**Point defects in crystals that contain zinc: computed outward shift of the neighbours and gap between filled and empty levels**

The calculations covered 7 point defects in crystals that contain zinc. They were done in VASP 6.6.1 with PBEsol. The table records the outward shift of the neighbours and gap between filled and empty levels for each.

\begin{tabular}{lrrrr}
\hline
crystal & crystal structure & defect & mean outward shift of neighbours (Å) & gap between filled and empty levels (eV) \\
\hline
Mg5ZnS6 & Cmmm & S vacancy (site 2 of 4), cell of 23 atoms & -0.07 & 1.71 \\
MgZn5Te6 & Cm & Te vacancy (site 4 of 6), cell of 23 atoms & -0.08 & 1.32 \\
ZnCdO2 & R3m & O vacancy (next to 1 Cd and 3 Zn), cell of 27 atoms & -0.01 & 0.89 \\
MgZnCdO3 & P3m1 & Cd-on-Zn antisite, cell of 24 atoms & 0.10 & 0.88 \\
Mg3Zn2O5 & R-3m & Mg vacancy (site 2 of 2), cell of 39 atoms & 0.13 & 0.00 \\
MgZnGeO4 & Imma & Mg vacancy, cell of 27 atoms & 0.08 & 0.00 \\
ZnCdHgTe3 & P3m1 & Hg-on-Zn antisite, cell of 24 atoms & 0.13 & 0.00 \\
\hline
\end{tabular}

Gap between filled and empty levels and outward shift of the neighbours tended to move in opposite directions. A larger gap between filled and empty levels usually came with a smaller outward shift of the neighbours. An exception appeared with the S vacancy in Mg5ZnS6. Its gap between filled and empty levels of 1.71 eV exceeded the 1.32 eV of the Te vacancy in MgZn5Te6. Its outward shift of the neighbours of -0.07 Å was nonetheless larger than that of the Te vacancy in MgZn5Te6, which was -0.08 Å.

A similar gap between filled and empty levels did not mean a similar outward shift of the neighbours. The O vacancy in ZnCdO2 and the Cd-on-Zn antisite in MgZnCdO3 had gap between filled and empty levels values of 0.89 eV and 0.88 eV, but outward shift of the neighbours values of -0.01 Å and 0.10 Å. The mean outward shift of the neighbours was 0.07 Å for the 4 crystals that contain oxygen. It was -0.01 Å for all other crystals.